This entry records density of states near the Fermi level, maximum shift of a host atom, outward shift of the neighbours and defect formation energy of 12 point defects in crystals that contain molybdenum. The values were calculated with PBEsol, using the unnamed code.

| crystal | crystal structure | defect | DOS within 0.4 eV of the Fermi level (states/eV per atom) | max. shift of a host atom (Å) | mean outward shift of neighbours (Å) | defect formation energy (eV) |
|---|---|---|---|---|---|---|
| Sr2AlMoO6 | Fm-3m | O vacancy, cell of 39 atoms | 0.339 | 0.11 | 0.04 | 5.7 |
| MoB4 | Immm | Mo vacancy, cell of 39 atoms | 0.169 | 0.07 | -0.06 | 4.2 |
| Sr4AlMoO8 | Cmmm | Sr vacancy (site 1 of 2), cell of 27 atoms | 0.002 | 0.20 | 0.09 | 3.9 |
| Re3MoO12 | P4/mmm | O vacancy (site 4 of 4), cell of 31 atoms | 0.269 | 0.14 | 0.10 | 3.8 |
| W2MoSi5Ge | Cm | Si vacancy (next to 1 Mo, 5 Si and 4 W), cell of 26 atoms | 0.363 | 0.14 | -0.01 | 3.1 |
| Re3MoTe4S4 | R3m | S-on-Re antisite, cell of 48 atoms | 0.307 | 0.26 | -0.21 | 2.8 |
| TaCo6Mo | P-6m2 | Co vacancy (site 2 of 2), cell of 23 atoms | 1.001 | 0.10 | -0.02 | 2.2 |
| Zr3WMo2N6 | R3 | Mo-on-Zr antisite (site 2 of 3), cell of 36 atoms | 0.307 | 0.06 | -0.04 | 2.1 |
| TiNb2MoSi8 | C222 | Si vacancy (next to 1 Mo, 3 Nb, 9 Si and 1 Ti), cell of 23 atoms | 0.381 | 0.17 | -0.04 | 2.1 |
| ZrHf2MoPb2 | Immm | Zr-on-Pb antisite, cell of 36 atoms | 0.688 | 0.24 | 0.00 | 1.5 |
| Ta3WMo2 | Amm2 | Ta-on-Mo antisite (8-fold site), cell of 24 atoms | 0.715 | 0.04 | 0.03 | 0.2 |
| CrW2MoN4 | Cm | W vacancy (site 2 of 2), cell of 23 atoms | 0.444 | 0.13 | 0.07 | -0.5 |

On the whole, a higher density of states near the Fermi level went with a lower defect formation energy in this table. The O vacancy in Sr2AlMoO6 and the O vacancy in Re3MoO12 did not fit the tendency. The O vacancy in Sr2AlMoO6 had the higher density of states near the Fermi level, 0.339 states/eV per atom against 0.269 states/eV per atom, and still the higher defect formation energy, 5.7 eV against 3.8 eV. The defects are neutral, and their energies are for atoms exchanged with the pure elements.